The table lists the maximum zone-centre phonon frequency without LO shift, minimum optical phonon frequency, elastic constant C44 and bulk modulus of 8 crystals that contain indium, calculated with LDA in CP2K.

| crystal | structure | max. phonon at Γ, no LO shift (cm⁻¹) | min. optical phonon at Γ (cm⁻¹) | C44 (GPa) | bulk modulus (GPa) |
|---|---|---|---|---|---|
| CaIn2O4 | spinel | 596.98 | 87.13 | 59 | 140.1 |
| AlGaInAs3 | P3m1 | 366.84 | 43.89 | 33 | 68.0 |
| Al2InSb3 | I-4m2 | 331.70 | 47.19 | 36 | 53.1 |
| In4Sb2AsP | I-4 | 307.47 | 45.21 | 34 | 54.6 |
| In2SeS | P-3m1 | 282.61 | 19.43 | 10 | 32.0 |
| In2Se2S | P-3m1 | 225.29 | -123.22 | 6 | 36.7 |
| GaInSe3 | R32 | 221.12 | 46.91 | 13 | 73.0 |
| InNiSb | half-Heusler | 163.33 | 140.93 | 31 | 104.8 |

The bulk modulus and the minimum optical phonon frequency broadly increase together across the table. Compare AlGaInAs3 and Al2InSb3. The bulk modulus is higher for AlGaInAs3 (68.0 GPa) than for Al2InSb3 (53.1 GPa), while the minimum optical phonon frequency is lower for AlGaInAs3 (43.89 cm⁻¹) than for Al2InSb3 (47.19 cm⁻¹). Averaged over the 3 crystals that contain selenium, the bulk modulus is 47.2 GPa. The remaining crystals average 84.1 GPa. Of all entries, CaIn2O4 has the highest bulk modulus, at 140.1 GPa. In2SeS has the lowest, at 32.0 GPa. Imaginary phonon frequencies are listed here as negative values. A structure with one or more of them is not stable in this form.